## Comparing band gap and mean nearest-neighbour distance among crystals that contain lithium

The following table gives calculated values for the band gap and mean nearest-neighbour distance of 10 crystals that contain lithium. The calculations were carried out in VASP with r2SCAN+D3(BJ). Only the mean atomic mass is not a calculated quantity here, as it follows from the formula.

| crystal | structure | band gap (eV) | mean atomic mass (u) | mean nearest-neighbour distance (Å) |
|---|---|---|---|---|
| Li4Ga4Se7S | P3m1 | 0.00 | 55.7 | 2.4450 |
| Na2LiSbO4 | P-6m2 | 0.00 | 29.8 | 2.0498 |
| LiAuSb | P4/nmm | 0.00 | 108.6 | 2.7697 |
| LiAuSb | half-Heusler | 0.00 | 108.6 | 2.7397 |
| LiC12 | P6/mmm | 0.00 | 11.6 | 1.4953 |
| LiZnP | half-Heusler | 1.54 | 34.4 | 2.4494 |
| Li3AgBr4 | Pm-3m | 1.78 | 56.0 | 2.7793 |
| LiGeBS4 | I-4 | 2.98 | 31.2 | 2.0372 |
| Li2S | P6_3/mmc | 4.27 | 15.3 | 2.4501 |
| LiBr | rock salt | 6.16 | 43.4 | 2.6999 |

Of the crystals in the table, Li3AgBr4 has the largest mean nearest-neighbour distance, 2.7793 Å, and LiC12 has the smallest, 1.4953 Å. The table suggests a connection between mean nearest-neighbour distance and mean atomic mass. Crystals with a larger mean nearest-neighbour distance usually show a higher mean atomic mass as well. The trend does not hold for Li2S and Li4Ga4Se7S. Although the mean nearest-neighbour distance of Li2S is larger (2.4501 Å compared with 2.4450 Å), its mean atomic mass of 15.3 u is lower than the 55.7 u of Li4Ga4Se7S. Compare LiAuSb (half-Heusler) with LiBr. With a mean nearest-neighbour distance of 2.7397 Å and 2.6999 Å respectively, they are very close in this respect, whereas the mean atomic mass is 108.6 u for LiAuSb (half-Heusler) and 43.4 u for LiBr.